**Crystals that contain strontium and their minimum direct gaps**

This page gathers minimum direct gaps for 6 crystals that contain strontium. None of these numbers are measured. They come from PBE0 calculations run in VASP 6.6.1. We did not relax the structures with the same method. They had already been relaxed with LDA. The mean atomic mass column is not computed by the method. It is fixed by the formula of each crystal.

\begin{tabular}{lrrr}
\hline
crystal & structure & minimum direct gap (eV) & mean atomic mass (u) \\
\hline
SrTiO3 & P4mm & 4.398 & 37 \\
SrTiO3 & cubic perovskite & 4.410 & 37 \\
BaSrZrTiO6 & Pmm2 & 4.907 & 46 \\
BaSrHfTiO6 & Pmm2 & 4.976 & 55 \\
BaSrTiSnO6 & Pmm2 & 5.665 & 49 \\
BaSrHf2O6 & Amm2 & 6.291 & 68 \\
\hline
\end{tabular}

If you compare pairs of crystals, the one with the larger minimum direct gap mostly also has the higher mean atomic mass. Compare BaSrTiSnO6 with BaSrHfTiO6: BaSrTiSnO6 has a larger minimum direct gap (5.665 eV versus 4.976 eV), and still its mean atomic mass of 49 u is lower than the 55 u of BaSrHfTiO6. The largest minimum direct gap in the table belongs to BaSrHf2O6 (6.291 eV). The smallest minimum direct gap belongs to SrTiO3 (P4mm) (4.398 eV). Some of these crystals exist only on paper, and calculations of this kind do not show whether they can be made.